Values of mean nearest-neighbour distance, density of states near the Fermi level and formation energy are given for 7 crystals that contain cobalt. All were calculated with r2SCAN in GPAW 26.7.0.

```
crystal           mean nearest-neighbour distance (Å)  DOS within 0.2 eV of the Fermi level (states/eV per atom)  formation energy (eV/atom)
TaCo6Mo (P-6m2)                                  2.47                                                       0.90                      0.0355
AlCo (P2_13)                                     2.36                                                       0.88                     -0.3341
LaFeCo (Imma)                                    2.74                                                       0.81                      0.1212
LaCoPb2 (Cmcm)                                   2.75                                                       0.63                     -0.2600
CoAgSn2 (P-3m1)                                  2.62                                                       0.60                      0.1125
CoNiSi4 (R-3m)                                   2.30                                                       0.17                     -0.4128
CoNiPtSi6 (Imm2)                                 2.33                                                       0.14                     -0.4016
```

Of all entries, LaCoPb2 has the largest mean nearest-neighbour distance, 2.75 Å, and CoNiSi4 the smallest mean nearest-neighbour distance, 2.30 Å. A larger mean nearest-neighbour distance mostly goes with a higher formation energy in this set. The tendency does not hold in every case. Compare LaCoPb2 and CoAgSn2: the former has the larger mean nearest-neighbour distance (2.75 Å against 2.62 Å), but its formation energy is lower (-0.2600 eV/atom against 0.1125 eV/atom). For LaFeCo and LaCoPb2, the mean nearest-neighbour distance is 2.74 Å and 2.75 Å respectively, nearly the same, whereas the formation energy is 0.1212 eV/atom and -0.2600 eV/atom.